# Data on point defects in crystals that contain titanium: maximum shift of a host atom, gap between filled and empty levels and maximum atomic spin moment

All maximum shift of a host atom, gap between filled and empty levels and maximum atomic spin moment values for the 7 point defects in crystals that contain titanium below were calculated in VASP at the r2SCAN level.

```
crystal     crystal structure                                      defect  max. shift of a host atom (Å)  gap between filled and empty levels (eV)  max. spin moment of an atom (μB)
TiC               zinc blende                Ti vacancy, cell of 53 atoms                           0.26                                     0.000                              0.20
Zr3TiO8                 I-42m           Li interstitial, cell of 25 atoms                           0.20                                     0.000                              0.43
Li2TiO3                  C2/c         Li-on-Ti antisite, cell of 36 atoms                           0.13                                     0.133                              0.56
BaSr2Ti3O9              P-3m1  Ti vacancy (site 1 of 2), cell of 29 atoms                           0.23                                     0.000                              0.57
TiZn2O4                P4_322                Ti vacancy, cell of 27 atoms                           0.41                                     0.000                              0.64
HfTiAl4O10               Amm2           Ti interstitial, cell of 49 atoms                           0.30                                     0.146                              0.73
Sr2ZrTiO6                I4/m         Ti-on-Sr antisite, cell of 30 atoms                           0.75                                     0.000                              0.92
```

The maximum shift of a host atom and the maximum atomic spin moment tend to rise together: where the maximum shift of a host atom is larger, the maximum atomic spin moment is mostly larger too. The tendency does not hold for every pair. The Ti vacancy in TiC has the larger maximum shift of a host atom (0.26 Å against 0.13 Å for the Li-on-Ti antisite in Li2TiO3), yet its maximum atomic spin moment of 0.20 μB is smaller than that of the Li-on-Ti antisite in Li2TiO3, at 0.56 μB. The maximum shift of a host atom is largest for the Ti-on-Sr antisite in Sr2ZrTiO6, at 0.75 Å, and smallest for the Li-on-Ti antisite in Li2TiO3, at 0.13 Å.